**Density and lattice parameter a of crystals with the spinel structure**

Calculations with vdW-DF-C09, run in SIESTA, provide the density and lattice parameter a of the 6 crystals with the spinel structure in the table below.

| crystal | density (g/cm³) | a (Å) |
|---|---|---|
| In2CdO4 | 6.8 | 9.2504 |
| ZnIn2O4 | 6.6 | 8.9802 |
| Zn2GeO4 | 6.0 | 8.3755 |
| Mg2SnO4 | 4.7 | 8.6546 |
| Mg2GeO4 | 4.3 | 8.3239 |
| Mg2SiO4 | 3.5 | 8.1152 |

The lattice parameter a and the density tend to rise together: a larger lattice parameter a usually comes with a higher density. Compare Mg2SnO4 with Zn2GeO4: the lattice parameter a is 8.6546 Å for Mg2SnO4 and 8.3755 Å for Zn2GeO4, while the density is 4.7 g/cm³ and 6.0 g/cm³. So the crystal with the larger lattice parameter a here has the lower density. When one element moves down its group and the rest stays the same, the density increases each time: Mg2SiO4 3.5 g/cm³, Mg2GeO4 4.3 g/cm³, Mg2SnO4 4.7 g/cm³.